Calculated values of bulk modulus, volume per atom and shear modulus for crystals of space group Fmmm

For 11 crystals of space group Fmmm, the table gives the bulk modulus, volume per atom and shear modulus. The values come from calculations with SevenNet-l3i5, carried out in SevenNet 0.13.0.

```
crystal	bulk modulus (GPa)	volume per atom (Å³)	shear modulus (GPa)
Si6GeSnO16	265.9	8.788	157
VMo2Si6	201.1	13.376	85
Ta2VSi6	233.4	14.131	78
HfTaSi	179.9	17.380	72
Zr2Hf2Ni7Ge6	162.3	14.245	59
Al6NiRh3IrRu	195.8	13.374	56
Al2Cl3F3	72.8	17.589	46
ThPt2Si2	153.9	18.147	43
Fe2PdPt5	232.4	14.817	43
TiMo6	238.6	15.951	38
Ca2ZnGe	39.0	23.949	18
```

Of all crystals in the table, Ca2ZnGe has the largest volume per atom, at 23.949 Å³. The smallest volume per atom belongs to Si6GeSnO16, at 8.788 Å³. As a rule, a larger volume per atom goes with a lower shear modulus, though the rule need not hold for every pair. The tendency does not hold for Ta2VSi6 and Al6NiRh3IrRu. Although the volume per atom is larger for Ta2VSi6, at 14.131 Å³ compared with 13.374 Å³, its shear modulus of 78 GPa is higher than the 56 GPa of Al6NiRh3IrRu.